Calculations with PBEsol in GPAW 26.7.0 provided the density, lattice parameter c and density of states near the Fermi level of 12 crystals of space group P-62m that contain ruthenium, which are summarized in the table below.

```
crystal  density (g/cm³)  c (Å)  DOS within 0.2 eV of the Fermi level (states/eV per atom)
ScRuB                6.9   3.17                                                        0.8
ZrRuB                8.7   3.19                                                        0.3
MnRuAs               9.0   3.58                                                        0.5
ScRuP                6.7   3.61                                                        0.3
ZrRuSi               7.8   3.67                                                        0.4
PdRuSi               9.5   3.67                                                        0.9
HfRuP               11.7   3.75                                                        0.6
Ru2Si                9.6   3.78                                                        0.8
ZrRuAs               9.2   3.89                                                        0.6
CoRu2               11.7   4.13                                                        1.2
NiRu2               11.6   4.14                                                        1.2
PtRu2               15.8   4.34                                                        1.1
```

There is a general tendency for the density of states near the Fermi level to be higher in crystals whose density is higher. Not every pair follows the rule. For HfRuP the density is 11.7 g/cm³ and for PdRuSi it is 9.5 g/cm³, yet the density of states near the Fermi level of HfRuP (0.6 states/eV per atom) is lower than that of PdRuSi (0.9 states/eV per atom). The same kind of deviation is seen between MnRuAs and ScRuB. The density of MnRuAs is higher than that of ScRuB (9.0 g/cm³ and 6.9 g/cm³), and yet the density of states near the Fermi level of MnRuAs is lower, at 0.5 states/eV per atom against 0.8 states/eV per atom.